Here are 9 crystals of space group R3m that contain carbon. The columns show density and elastic constant C33. These are calculated values. The method is PET-OMAD-S, and the program is UPET.

| crystal | density (g/cm³) | C33 (GPa) |
|---|---|---|
| Ge4SnPb4C | 7.34 | 87 |
| Si3Sn2C3 | 4.87 | 101 |
| SiGePbC | 6.75 | 163 |
| Al2CS | 2.66 | 178 |
| HfNbC | 10.50 | 266 |
| Si3Pb2C5 | 7.01 | 347 |
| Zr3HfC3N | 8.42 | 399 |
| ZrVWC2 | 9.73 | 400 |
| Ta5Nb3C8 | 12.10 | 430 |

Compare the elastic constant C33 with the density. Crystals with a higher elastic constant C33 mostly have a higher density too. This is a tendency, not a rule. An exception is Al2CS compared with Ge4SnPb4C. Its elastic constant C33 is higher: 178 GPa versus 87 GPa. Its density is lower: 2.66 g/cm³ versus 7.34 g/cm³. Zr3HfC3N and HfNbC break the tendency too. Zr3HfC3N has the higher elastic constant C33, with 399 GPa against 266 GPa. Yet its density is lower. It is 8.42 g/cm³, against 10.50 g/cm³ for HfNbC. The top value of the density belongs to Ta5Nb3C8: 12.10 g/cm³. The bottom value belongs to Al2CS: 2.66 g/cm³.